### Calculated work function and mean nearest-neighbour distance, films that contain tantalum

Below are work function and mean nearest-neighbour distance for 11 films that contain tantalum. All numbers come from our own PBE calculations in VASP.

| crystal | crystal structure | film | work function (eV) | mean nearest-neighbour distance (Å) |
|---|---|---|---|---|
| TaVC2(110) | P4/mmm | 4.4 Å | 3.59 | 2.074 |
| TiTaN(100) | Cmmm | 3.5 Å | 3.59 | 2.083 |
| TaNbC2(11-20) | P-6m2 | 3.7 Å | 3.93 | 2.065 |
| TaC(11-20) | – | 8 Å, Ta at the surface | 3.99 | 2.154 |
| ZrHf2TaSi4(100) | – | 11 Å, Ta at the surface | 4.14 | 2.625 |
| ZrTa5C6(100) | C2/m | 4.8 Å | 4.17 | 2.189 |
| Ta2NbC3(10-10) | P-3m1 | 8.2 Å | 4.22 | 2.090 |
| Ta2AsP(010) | Imm2 | 5.1 Å | 4.51 | 2.504 |
| TaAlRu2(110) | P4/mmm | 8.8 Å | 4.66 | 2.613 |
| Ta2Nb3(110) | – | 12 Å, Ta at the surface | 4.73 | 2.801 |
| Ta5Fe4Ni6(110) | – | 11 Å, Fe at the surface | 4.93 | 2.558 |

The work function and the mean nearest-neighbour distance tend to rise together here: a larger work function usually comes with a larger mean nearest-neighbour distance. Ta2AsP(010) and ZrHf2TaSi4(100) do not fit the tendency. With the larger work function (4.51 eV against 4.14 eV), Ta2AsP(010) still has the smaller mean nearest-neighbour distance (2.504 Å against 2.625 Å). Among these crystals, Ta2Nb3(110) shows the largest mean nearest-neighbour distance (2.801 Å), while TaNbC2(11-20) shows the smallest (2.065 Å).